**Calculated net spin moments per atom of crystals of three elements**

The following table holds the net spin moments per atom of 14 crystals of three elements. The values come from calculations in SIESTA with PBE. All calculations start from structures relaxed earlier with PBEsol. The mean atomic mass is taken from the formula, not calculated.

```
crystal                    mean atomic mass (u)  net moment per atom (μB)
MnNi3O4 (P2/m)                             36.9                      0.00
Mn2PdPt (Pmmm)                            102.8                      0.00
MnAgF3 (cubic perovskite)                  44.0                      0.00
Hf3VO8 (Pmmm)                              59.5                      0.08
VAl3O6 (R3)                                22.8                      0.20
Cs2RuCl6 (Fm-3m)                           64.4                      0.22
SrNiO2 (Pnma)                              44.6                      0.34
Ni2PdPt2 (Imm2)                           122.8                      0.51
V3Al3P8 (R3)                               34.4                      0.57
CoNi4Pd5 (P-6m2)                           82.6                      0.62
CrAgS2 (R3m)                               56.0                      0.75
FeNi2Pt3 (P2/m)                           126.4                      0.89
MnFe2Ni9 (P-3m1)                           57.9                      1.21
Fe5CoNi4 (P2/m)                            57.3                      1.69
```

A mean net spin moment per atom of 1.26 μB is found for the 3 crystals that contain iron, compared with 0.30 μB for the rest. The mean atomic mass and the net spin moment per atom appear unrelated in these data.